## Calculated maximum zone-centre phonon frequency without LO shift, elastic constant C11 and Young's modulus of crystals of four elements

Listed here are 9 crystals of four elements with their maximum zone-centre phonon frequency without LO shift, elastic constant C11 and Young's modulus, each obtained from a PET-MAD-S 1.6+D3(BJ) calculation in UPET.

```
crystal     structure  max. phonon at Γ, no LO shift (cm⁻¹)  C11 (GPa)  Young's modulus (GPa)
AlGaAg2S4         I-4                                429.86       87.0                     53
ZrHf2Se3S3       P3m1                                314.24      126.0                     57
Zn3CdSeS3        P3m1                                344.95      104.4                     70
HfSn4Se2S8       P3m1                                361.75      126.6                     54
Sc2Al2GaN5       R-3m                                757.50      490.4                    416
GaBAsN          P-6m2                                917.38      400.8                    103
Ga2InSbAs2       P3m1                                254.91       93.5                     75
Lu2ScInN4         R3m                                637.46      378.4                    315
GaIn3Se3S        P3m1                                286.90       77.3                     43
```

Ranked by Young's modulus, Sc2Al2GaN5 stands at the top with 416 GPa and GaIn3Se3S at the bottom with 43 GPa. In general, the Young's modulus is higher where the elastic constant C11 is higher, with some exceptions. Against this trend, HfSn4Se2S8 has a higher elastic constant C11 than Ga2InSbAs2 (126.6 GPa and 93.5 GPa), but its Young's modulus of 54 GPa is lower than the 75 GPa of Ga2InSbAs2. Taking the 3 crystals that contain nitrogen separately, their mean Young's modulus is 278 GPa, and that of the others 59 GPa.